**Crystals that contain oxygen, calculated band gaps**

For 7 crystals that contain oxygen we have calculated the band gaps with PBE, and the runs were done in GPAW. The results are tabulated below. The crystal structures had been relaxed beforehand with PBEsol. The mean atomic mass is not a calculated result. It follows directly from the formula.

\begin{tabular}{lrr}
\hline
crystal & mean atomic mass (u) & band gap (eV) \\
\hline
ZrHf4O10 (C2/m) & 64.34 & 3.670 \\
Sr2HfTiO6 (P4mm) & 49.76 & 2.692 \\
HfTi2O6 (P-3m1) & 41.14 & 1.493 \\
WMoTeO9 (P3m1) & 45.95 & 1.349 \\
Zn2CdSnO4 (Pm) & 53.23 & 0.383 \\
Sn3CO8 (R3m) & 41.34 & 0.297 \\
KLaZrBiO6 (F-43m) & 57.42 & 0.000 \\
\hline
\end{tabular}

Of the crystals listed, ZrHf4O10 has the largest band gap, at 3.670 eV, whilst KLaZrBiO6 has the smallest, at 0.000 eV. In this table there is no clear relation between band gap and mean atomic mass. Mean band gap: 2.618 eV for the 3 crystals that contain hafnium, 0.507 eV for all the others. Band gaps calculated with PBE are usually smaller than measured ones.